## Worked example: volume per atom and lattice parameter c of crystals of space group I-42d that contain selenium

Here are 6 crystals of space group I-42d that contain selenium together with their volume per atom and lattice parameter c. These values are calculated, not measured: the method is r2SCAN+D3(BJ), and the program is GPAW 26.7.0.

| crystal | volume per atom (Å³) | c (Å) |
|---|---|---|
| Al2GeSe | 23.47 | 11.5411 |
| Ga2SiSe | 23.00 | 11.4609 |
| SiSe2 | 25.39 | 9.1896 |
| GaCuSe2 | 21.56 | 11.0513 |
| Ga2GeSe | 23.48 | 11.5366 |
| AlCuSe2 | 21.34 | 10.9994 |

The volume per atom ranges from 21.34 Å³ for AlCuSe2 up to 25.39 Å³ for SiSe2. There is no obvious tendency linking lattice parameter c and volume per atom among these crystals.